Below are the density and volume per atom of 7 crystals of space group P-42m. The calculations used PET-OMAD-S as implemented in UPET. The mean atomic mass is not a calculated result. It follows directly from the formula.

```
crystal,density (g/cm³),volume per atom (Å³),mean atomic mass (u)
ZrHf3O8,9.6,10.921,63
ZrHf2TiO8,8.1,10.604,52
HfSn3O8,8.1,11.282,55
YScGaAu,8.1,20.470,100
Cd3Cu3P4,5.8,18.767,65
In4SbAsP2,5.3,28.244,90
Na2CaYCuS4,2.8,24.604,41
```

The density and the volume per atom tend to move in opposite directions: a higher density usually comes with a smaller volume per atom. ZrHf3O8 and ZrHf2TiO8 run counter to this tendency. The density of ZrHf3O8 (9.6 g/cm³) exceeds that of ZrHf2TiO8 (8.1 g/cm³), whereas the volume per atom of ZrHf3O8 (10.921 Å³) is larger than that of ZrHf2TiO8 (10.604 Å³). Density is mean atomic mass over volume per atom. For ZrHf3O8 the volume per atom is larger than for ZrHf2TiO8, but the mean atomic mass of 63 u against 52 u is higher by more, so ZrHf3O8 is denser.